### Density, shear modulus and formation energy of crystals of three elements from calculation

The following table reports calculated density, shear modulus and formation energy for 12 crystals of three elements, obtained with MACE-MPA-0 in MACE. The mean atomic mass is included for reference and is fixed by the formula, independent of the calculations.

| crystal | density (g/cm³) | shear modulus (GPa) | mean atomic mass (u) | formation energy (eV/atom) |
|---|---|---|---|---|
| TiNbCu4 (F-43m) | 7.85 | 56.5 | 66 | 0.0450 |
| AlFe6Ge2 (P-62m) | 7.47 | 35.0 | 56 | −0.0724 |
| Ir4Si3Ge (R3) | 14.18 | 94.4 | 116 | −0.4786 |
| Ni3IrSi4 (Pm) | 7.81 | 74.2 | 60 | −0.5533 |
| YPtSn2 (P4/mmm) | 9.71 | 29.0 | 130 | −0.6230 |
| Zr3NiSi4 (Pm) | 5.61 | 54.7 | 56 | −0.6607 |
| Be3CuS4 (P-43m) | 2.92 | 31.2 | 27 | −0.7845 |
| CsAsO2 (P6_3/mmc) | 5.76 | 36.6 | 60 | −0.9678 |
| TiNb3N4 (Pm-3m) | 7.45 | 87.0 | 48 | −1.1352 |
| MgCO3 (R-3c) | 2.90 | 60.3 | 17 | −2.2191 |
| LiNbO3 (R3c) | 4.39 | 43.0 | 30 | −2.6408 |
| ErNbO4 (Cmmm) | 6.66 | 77.1 | 54 | −3.1814 |

Across the crystals listed, the shear modulus gives no reliable indication of the density.